## Maximum zone-centre phonon frequency without LO shift, minimum direct gap and minimum optical phonon frequency for a set of crystals of three elements

For 11 crystals of three elements, the maximum zone-centre phonon frequency without LO shift, minimum direct gap and minimum optical phonon frequency were computed with PBEsol, using the unnamed code. The results are given in the table.

| crystal | structure | max. phonon at Γ, no LO shift (cm⁻¹) | minimum direct gap (eV) | min. optical phonon at Γ (cm⁻¹) |
|---|---|---|---|---|
| HfCu2Se3 | C2/m | 246 | 0.551 | 40 |
| PbZrO3 | Imma | 767 | 2.176 | −58 |
| YNbO4 | C2/c | 799 | 3.746 | 134 |
| CdRh2O4 | spinel | 605 | 0.760 | 118 |
| Mg4ClF7 | Pm | 521 | 4.304 | 23 |
| Mg5ZnSe6 | P4/mmm | 272 | 0.936 | −42 |
| MgCd2Te3 | Cmc2_1 | 255 | 1.218 | 26 |
| PbClF | P4/nmm | 287 | 3.354 | 45 |
| YPO4 | I4_1/amd | 1037 | 6.068 | 111 |
| HfSiSe4 | I4_1/amd | 464 | 0.898 | −42 |
| GeCO4 | P2 | 1161 | 3.842 | 64 |

The minimum direct gap and the maximum zone-centre phonon frequency without LO shift tend to go together in this table: a larger minimum direct gap usually comes with a higher maximum zone-centre phonon frequency without LO shift. MgCd2Te3 and CdRh2O4 go against this trend. MgCd2Te3 has the larger minimum direct gap of the two (1.218 eV against 0.760 eV), yet its maximum zone-centre phonon frequency without LO shift (255 cm⁻¹) is lower than that of CdRh2O4 (605 cm⁻¹).

A word on the phonon frequencies listed here: by convention a negative value stands for an imaginary frequency, and any such value shows that the structure is unstable in this form.